## Results for crystals of space group I4_1/amd: maximum zone-centre phonon frequency without LO shift, mean nearest-neighbour distance and minimum optical phonon frequency

Using MACE with MACE-MPA-0, I obtained the maximum zone-centre phonon frequency without LO shift, mean nearest-neighbour distance and minimum optical phonon frequency of 11 crystals of space group I4_1/amd, listed in the table below.

| crystal | max. phonon at Γ, no LO shift (cm⁻¹) | mean nearest-neighbour distance (Å) | min. optical phonon at Γ (cm⁻¹) |
|---|---|---|---|
| HfO2 | 568.12 | 2.07 | 98.40 |
| Si | 255.94 | 2.49 | 141.55 |
| FeCu | 209.49 | 2.55 | 150.49 |
| ScSbO4 | 812.36 | 1.94 | 88.16 |
| LiCrF4 | 584.21 | 1.88 | -203.48 |
| NdCuO2 | 478.89 | 2.33 | -115.08 |
| TaNbN2 | 450.86 | 2.19 | -190.64 |
| ZnAg2O4 | 590.66 | 2.01 | 64.36 |
| CaZnO2 | 470.47 | 2.11 | -125.71 |
| TaGaO4 | 903.96 | 1.86 | 130.83 |
| GeO2 | 746.06 | 1.89 | 185.58 |

As a rule, though with some exceptions, I find a smaller mean nearest-neighbour distance for crystals whose maximum zone-centre phonon frequency without LO shift is higher. For ScSbO4 and LiCrF4, the trend is reversed: ScSbO4 has the higher maximum zone-centre phonon frequency without LO shift of the two (812.36 cm⁻¹ and 584.21 cm⁻¹), but the mean nearest-neighbour distance of ScSbO4 (1.94 Å) is larger than that of LiCrF4 (1.88 Å). Of the crystals in the table, 7 contain oxygen. Their mean maximum zone-centre phonon frequency without LO shift is 652.93 cm⁻¹, while that of the others is 375.12 cm⁻¹. TaGaO4 has the highest maximum zone-centre phonon frequency without LO shift in the table, at 903.96 cm⁻¹, while the lowest maximum zone-centre phonon frequency without LO shift, 209.49 cm⁻¹, belongs to FeCu.

A negative frequency in the table below marks an imaginary mode, which means the structure is unstable in the form considered here.